Calculated elastic constant C33, elastic constant C13 and formation energy of crystals of space group P-6m2 that contain selenium

The table lists the calculated elastic constant C33, elastic constant C13 and formation energy of 10 crystals of space group P-6m2 that contain selenium, obtained with MACE-MPA-0 in MACE.

```
crystal,C33 (GPa),C13 (GPa),formation energy (eV/atom)
La2Se2S,115,10,-1.8437
Gd2Se2S,161,11,-1.7578
Y2Se2S,124,-1,-1.7149
Sc2Se2S,157,4,-1.5269
Ba2Zr2Te3Se3,58,17,-1.3876
Ba2Hf2Te3Se3,67,18,-1.3650
Sc2GaInSe6,70,40,-0.9388
Na6SiSe,33,5,-0.3041
Mn2TeSe,72,28,-0.2634
Zn4As2Se,29,4,-0.2094
```

A higher elastic constant C33 tends to go with a lower formation energy. The tendency does not hold for Mn2TeSe and Ba2Zr2Te3Se3: the elastic constant C33 of Mn2TeSe is higher (72 GPa against 58 GPa), while its formation energy is higher (−0.2634 eV/atom against −1.3876 eV/atom). Crystals that contain sulfur, 4 in number, average a formation energy of −1.7108 eV/atom, the others −0.7447 eV/atom.